### Calculated values: elastic constant C13, minimum optical phonon frequency and elastic constant C33 of crystals of space group P4/mmm

Below, 12 crystals of space group P4/mmm with their elastic constant C13, minimum optical phonon frequency and elastic constant C33, each value calculated at the SevenNet-0 level in SevenNet 0.13.0.

| crystal | C13 (GPa) | min. optical phonon at Γ (cm⁻¹) | C33 (GPa) |
|---|---|---|---|
| CuRu | 151.94 | 125.7 | 237 |
| CaZrAl2O6 | 121.26 | -231.7 | 344 |
| Ti2Nb2Co5Ni | 167.04 | 50.5 | 198 |
| ZrHfAsC | 42.63 | -156.9 | 346 |
| LiGe2BiO6 | 124.32 | -259.4 | 260 |
| Ca2TaAlO6 | 103.62 | -46.1 | 283 |
| MoTeO6 | 16.60 | -247.4 | 495 |
| Ga2Pt8Te | 139.56 | 23.1 | 193 |
| Mn2FePd9 | 93.85 | -37.8 | 126 |
| Ca2TaSnO6 | 61.91 | -213.3 | 304 |
| TiCo6Mo | 169.87 | 99.8 | 229 |
| Fe2CoPd | 126.62 | 100.4 | 144 |

Minimum optical phonon frequency ranges from -259.4 cm⁻¹ for LiGe2BiO6 to 125.7 cm⁻¹ for CuRu. There is a positive tendency between minimum optical phonon frequency and elastic constant C13. Where the minimum optical phonon frequency is higher, the elastic constant C13 is mostly higher too. Compare ZrHfAsC with LiGe2BiO6: minimum optical phonon frequency -156.9 cm⁻¹ against -259.4 cm⁻¹, so ZrHfAsC has the higher minimum optical phonon frequency. Its elastic constant C13, 42.63 GPa, is still lower than the 124.32 GPa of LiGe2BiO6. Mean minimum optical phonon frequency: -199.6 cm⁻¹ for the 5 crystals that contain oxygen, 29.3 cm⁻¹ for the remaining ones. In this table an imaginary frequency is listed as a negative number. Any such entry shows that the structure, as given, is not stable. Keep in mind that a calculation like this says nothing about whether each crystal can actually be made, and some are purely hypothetical.